Band gaps across crystals of space group P2/m that contain oxygen

I ran RPBE calculations in GPAW 26.7.0 for 13 crystals of space group P2/m that contain oxygen. The table gives their band gaps. The geometries come from an earlier relaxation with PBEsol. That is not the method behind the values here. The mean atomic mass is simply taken from the composition.

```
crystal,band gap (eV),mean atomic mass (u)
TiSi3O8,1.30,22
Si3GeO8,3.95,24
ZrSi3O8,1.39,25
Mg4GaCuO6,0.54,27
Si3SnO8,3.13,28
HfSi3O8,1.94,33
SiGe2SnO8,1.84,35
CrWMoO9,0.00,40
WSiGe4O8,0.00,45
ZrWGe4O8,0.00,50
ReWMoO9,0.00,51
WGe4SnO8,0.00,52
WGe4PbO8,0.00,58
```

Crystals with a larger band gap mostly have a lower mean atomic mass. It is a tendency, not a strict rule. Si3SnO8 and TiSi3O8 go against this. Si3SnO8 has the larger band gap, 3.13 eV against 1.30 eV. Yet its mean atomic mass is higher, 28 u against 22 u. In the series TiSi3O8 1.30 eV, ZrSi3O8 1.39 eV, HfSi3O8 1.94 eV, one element moves down its group. Each step raises the band gap. Split the table by whether the crystals contain tungsten. The 6 that do average 0.00 eV in band gap, the others 2.01 eV.

Keep in mind that these calculations say nothing about whether each crystal can actually be made. A few are known only on paper.